Computed density, Poisson's ratio and elastic constant C33 for crystals that contain tellurium

Each of the 11 crystals that contain tellurium below appears with its density, Poisson's ratio and elastic constant C33. The values come from calculations with LDA in GPAW. As a rule, LDA underestimates volumes slightly and therefore overestimates densities slightly.

| crystal | density (g/cm³) | Poisson's ratio | C33 (GPa) |
|---|---|---|---|
| CuBTe2 (I-42d) | 6.71 | 0.262 | 126.07 |
| SnPb2TeSe2 (I4/mmm) | 8.03 | 0.272 | 148.16 |
| Y2Ni2SiTe (R3m) | 6.68 | 0.280 | 151.79 |
| ZnCdTe2 (P-4m2) | 6.09 | 0.326 | 69.54 |
| BeCd2Te2S (I-4m2) | 5.62 | 0.327 | 83.55 |
| ZnHg2Te3 (I-4m2) | 7.59 | 0.341 | 63.92 |
| ZnHg3Te4 (P-4m2) | 7.77 | 0.346 | 63.44 |
| ZnHgTeSe (R3m) | 7.21 | 0.349 | 98.20 |
| HgCdTe2 (P-4m2) | 7.17 | 0.353 | 58.79 |
| MgHg2Te3 (I-4m2) | 6.81 | 0.357 | 52.53 |
| MgCd2Te2S (I-4m2) | 5.08 | 0.367 | 60.45 |

CuBTe2 has the lowest Poisson's ratio of the set and MgCd2Te2S the highest, with 0.262 and 0.367. As a rule, the crystals with the higher Poisson's ratio show the lower elastic constant C33. Compare Y2Ni2SiTe with CuBTe2: the Poisson's ratio of Y2Ni2SiTe, 0.280, exceeds that of CuBTe2, 0.262, yet the elastic constant C33 of Y2Ni2SiTe, 151.79 GPa, is higher than the 126.07 GPa of CuBTe2. The 5 crystals that contain mercury have a mean Poisson's ratio of 0.349, the others one of 0.306.